I ran PET-OMAD-S calculations in UPET on 13 crystals of space group P-4m2, and the table below collects their bulk modulus, density, elastic constant C33 and formation energy.

| crystal | bulk modulus (GPa) | density (g/cm³) | C33 (GPa) | formation energy (eV/atom) |
|---|---|---|---|---|
| GeC3 | 262.9 | 5.3 | 637 | 0.798 |
| TiAl2W5 | 220.5 | 13.9 | 398 | -0.098 |
| TaNbC2 | 220.0 | 9.0 | 280 | -0.014 |
| Al4Cu11Ag | 131.4 | 7.7 | 162 | -0.172 |
| LuMgAlC2 | 115.6 | 5.6 | 301 | 0.142 |
| InBP2 | 99.8 | 4.4 | 191 | 0.031 |
| Si5Ge6Sn | 70.3 | 4.3 | 108 | 0.035 |
| Al2SbAs | 57.8 | 4.0 | 86 | -0.249 |
| Al6BiSb5 | 49.1 | 4.6 | 75 | -0.077 |
| SiSn3 | 47.2 | 5.2 | 67 | 0.097 |
| Ga6BiSb5 | 46.7 | 5.9 | 68 | -0.092 |
| Li3MgAl4 | 46.1 | 1.9 | 51 | -0.076 |
| In6BiSb5 | 44.3 | 5.9 | 61 | -0.053 |

Crystals with a higher elastic constant C33 mostly have a higher bulk modulus as well, though not in every case. Compare LuMgAlC2 with TaNbC2: LuMgAlC2 has the higher elastic constant C33 (301 GPa versus 280 GPa), but a bulk modulus (115.6 GPa) that is lower than that of TaNbC2 (220.0 GPa). The crystals that contain carbon, 3 in number, average 406 GPa in elastic constant C33, while the rest average 127 GPa. Of all entries, GeC3 shows the highest elastic constant C33, 637 GPa. At the other end is Li3MgAl4, with 51 GPa.